The following table summarises the density, mean nearest-neighbour distance and formation energy of 8 crystals that contain gallium, each calculated with MACE-MPA-0 as implemented in MACE.

```
crystal     structure  density (g/cm³)  mean nearest-neighbour distance (Å)  formation energy (eV/atom)
Sc5GaN6         P-3m1            4.690                               2.2222                      −1.640
YSc4GaN6           C2            4.963                               2.2221                      −1.531
ZnGa2S4           I-4            3.619                               2.3201                      −0.749
Sc2Ga3InN6         Cm            5.975                               2.0306                      −0.613
Al4Ga3P7          R3m            3.043                               2.3791                      −0.543
ThGa4Co          Cmcm            8.829                               2.5745                      −0.506
Ga3Ni5           Cmmm            8.743                               2.4614                      −0.372
Cr3Ga           Pm-3n            7.635                               2.3747                      −0.040
```

The mean nearest-neighbour distance ranges from 2.0306 Å for Sc2Ga3InN6 to 2.5745 Å for ThGa4Co. Looking down the table, one sees that the formation energy mostly follows the mean nearest-neighbour distance: crystals with a larger mean nearest-neighbour distance usually have a higher formation energy. The trend does not hold for Sc5GaN6 and Sc2Ga3InN6. Although Sc5GaN6 has the larger mean nearest-neighbour distance of the two (2.2222 Å against 2.0306 Å), its formation energy is lower than that of Sc2Ga3InN6 (−1.640 eV/atom against −0.613 eV/atom). Here, too, the tendency does not hold for ThGa4Co compared with Cr3Ga. With 2.5745 Å, ThGa4Co has the larger mean nearest-neighbour distance of the two (against 2.3747 Å for Cr3Ga), but its formation energy, −0.506 eV/atom, is lower than that of Cr3Ga, −0.040 eV/atom.